Crystals that contain phosphorus: mean nearest-neighbour distance and formation energy

We have now calculated the mean nearest-neighbour distance and formation energy for 8 crystals that contain phosphorus, using PBE in the unnamed code, and the results are collected in the table.

```json
[
  {"crystal": "Al2Ga8Sb6As3P", "structure": "P1", "mean nearest-neighbour distance (Å)": 2.54, "formation energy (eV/atom)": -0.2311},
  {"crystal": "K4ZnP2", "structure": "R-3m", "mean nearest-neighbour distance (Å)": 2.85, "formation energy (eV/atom)": -0.4188},
  {"crystal": "Cs4PBr", "structure": "R-3m", "mean nearest-neighbour distance (Å)": 3.56, "formation energy (eV/atom)": -0.7329},
  {"crystal": "AlGa3SbAs2P", "structure": "Cm", "mean nearest-neighbour distance (Å)": 2.47, "formation energy (eV/atom)": -0.3130},
  {"crystal": "InTlP2", "structure": "R3m", "mean nearest-neighbour distance (Å)": 2.60, "formation energy (eV/atom)": -0.0179},
  {"crystal": "TaNbP2", "structure": "P3m1", "mean nearest-neighbour distance (Å)": 2.42, "formation energy (eV/atom)": -0.1618},
  {"crystal": "Ga2SbP", "structure": "Ima2", "mean nearest-neighbour distance (Å)": 2.47, "formation energy (eV/atom)": -0.2199},
  {"crystal": "Si5GeP8", "structure": "Pm", "mean nearest-neighbour distance (Å)": 2.25, "formation energy (eV/atom)": 0.0217}
]
```

Si5GeP8 comes out on top for formation energy with 0.0217 eV/atom, while Cs4PBr sits at the bottom with -0.7329 eV/atom. As a rough rule here, the higher the formation energy, the smaller the mean nearest-neighbour distance. The trend does not hold for InTlP2 compared with AlGa3SbAs2P. With -0.0179 eV/atom against -0.3130 eV/atom, InTlP2 has the higher formation energy, but its mean nearest-neighbour distance of 2.60 Å is larger than that of AlGa3SbAs2P, which is 2.47 Å.